### Band gaps for a set of crystals that contain oxygen

I calculated band gaps for 12 crystals that contain oxygen with PBE, using FLEUR MaX-R8.1. The results are collected in the table below. The crystal structures were relaxed beforehand with PBEsol. I did not calculate the mean atomic mass. It is taken from the formula of each crystal.

```
crystal           structure  band gap (eV)  mean atomic mass (u)
BaBiClO2               Cmcm           3.32                  82.8
Mg2ZnCdO4            P4/mmm           0.27                  36.3
KNbO3      cubic perovskite           1.58                  36.0
Hf2TiSiO8             I-4m2           3.85                  46.7
CaMoO3     cubic perovskite           0.00                  36.8
LuMgScO4               I4mm           2.70                  44.0
Sr2ZrRuO6              C2/m           0.00                  46.4
ZnAl4CdO8             F-43m           3.29                  29.6
Hf2TiO6               P-3m1           1.88                  55.6
ZrHfO4               P2_1/m           4.28                  55.6
CaCeSbO              P4/nmm           0.00                  79.5
Zr4GeO10             I4/mmm           0.25                  39.8
```

Comparing the band gap with the mean atomic mass, I find no consistent pattern. BaBiClO2 and ZnAl4CdO8 have nearly the same band gap (3.32 eV and 3.29 eV), but clearly different mean atomic masses: 82.8 u and 29.6 u. I separated the 3 crystals that contain hafnium from the rest. Their mean band gap is 3.34 eV, that of the rest 1.27 eV.